ABINIT calculations at the G0W0@PBE level gave the minimum direct gaps of the 11 crystals of three elements listed here. Crystal structures come from a prior relaxation with PBEsol. The mean atomic mass is not a calculated result but follows from the formula.

\begin{tabular}{lrr}
\hline
crystal & minimum direct gap (eV) & mean atomic mass (u) \\
\hline
CsAuSe (Cmcm) & 3.0 & 136 \\
TiPtSi (half-Heusler) & 2.4 & 90 \\
CsSrCl3 (Cm) & 7.8 & 65 \\
HfSnO4 (P-4m2) & 3.3 & 60 \\
Al3SbAs2 (P3m1) & 1.3 & 59 \\
B3Sb2P (P3m1) & 1.4 & 51 \\
RbNbO3 (Amm2) & 4.4 & 45 \\
BAsO4 (I-4) & 7.5 & 25 \\
Ca2HN (P-3m1) & 2.6 & 24 \\
LiPF4 (P-43m) & 6.5 & 19 \\
B2PN (P3m1) & 1.8 & 17 \\
\hline
\end{tabular}

No clear trend links minimum direct gap and mean atomic mass across these crystals. CsSrCl3 has the largest minimum direct gap in the table (7.8 eV), and Al3SbAs2 has the smallest (1.3 eV).